Volume per atom, density and formation energy for a set of crystals of space group I4_1/a

We calculate the volume per atom, density and formation energy of 10 crystals of space group I4_1/a. We use MACE-MPA-0 and run the calculations in MACE. The table below shows the results. Mean atomic mass is a property of the formula. It is not an output of the calculations.

| crystal | volume per atom (Å³) | mean atomic mass (u) | density (g/cm³) | formation energy (eV/atom) |
|---|---|---|---|---|
| ZrTiO4 | 11.21 | 34 | 5.016 | -3.34 |
| LuBiO4 | 12.97 | 75 | 9.556 | -2.20 |
| CeAsO4 | 13.27 | 47 | 5.819 | -2.43 |
| CaAu2O4 | 13.58 | 71 | 8.699 | -1.19 |
| LaNbO4 | 14.53 | 49 | 5.636 | -3.28 |
| SrAu2O4 | 14.65 | 78 | 8.832 | -1.21 |
| BaAu2O4 | 16.05 | 85 | 8.796 | -1.20 |
| KIO4 | 18.97 | 38 | 3.355 | -0.93 |
| AuSn4 | 26.65 | 134 | 8.372 | -0.06 |
| LaNbSe4 | 28.87 | 91 | 5.250 | -1.08 |

The volume per atom and the formation energy tend to rise together. A larger volume per atom usually goes with a higher formation energy. An exception is LaNbO4 against LuBiO4: LaNbO4 has the larger volume per atom of the two (14.53 Å³ against 12.97 Å³), yet its formation energy of -3.28 eV/atom is lower than that of LuBiO4 (-2.20 eV/atom). Another exception comes from SrAu2O4 and CaAu2O4. The volume per atom of SrAu2O4 is 14.65 Å³, and that of CaAu2O4 is 13.58 Å³. So SrAu2O4 has the larger volume per atom. Still, its formation energy of -1.21 eV/atom is lower than the -1.19 eV/atom of CaAu2O4. Follow one element down its group: CaAu2O4 -1.19 eV/atom, SrAu2O4 -1.21 eV/atom, BaAu2O4 -1.20 eV/atom. The formation energy does not change in one direction. The 4 crystals that contain gold have a mean formation energy of -0.91 eV/atom. The others have a mean of -2.21 eV/atom.